# Crystals that contain arsenic: density and shear modulus

Here we collect the density and shear modulus of 10 crystals that contain arsenic. Every value was calculated with PET-OMAD-S, using UPET 0.3.1.

<table>
<tr><th>crystal</th><th>structure</th><th>density (g/cm³)</th><th>shear modulus (GPa)</th></tr>
<tr><td>Li4MgZn3As4</td><td>P-43m</td><td>4.3</td><td>39.07</td></tr>
<tr><td>Ga5AsP4</td><td>I-4m2</td><td>4.4</td><td>43.60</td></tr>
<tr><td>Ga4AsP3</td><td>P-43m</td><td>4.5</td><td>41.78</td></tr>
<tr><td>AlAs</td><td>rock salt</td><td>4.7</td><td>30.41</td></tr>
<tr><td>AlGa2As3</td><td>P3m1</td><td>4.8</td><td>36.95</td></tr>
<tr><td>AlIn2As3</td><td>I-4m2</td><td>5.1</td><td>27.42</td></tr>
<tr><td>Ga7Sb4As3</td><td>Cm</td><td>5.5</td><td>31.01</td></tr>
<tr><td>BaCd2As2</td><td>P-3m1</td><td>6.4</td><td>25.99</td></tr>
<tr><td>FeAsS</td><td>P2_1/c</td><td>6.5</td><td>111.23</td></tr>
<tr><td>OsAsS</td><td>P2_1/c</td><td>10.2</td><td>110.92</td></tr>
</table>

In this table, the density and the shear modulus show no clear relation to each other. No crystal here goes above the shear modulus of FeAsS, which is 111.23 GPa, or below that of BaCd2As2, which is 25.99 GPa.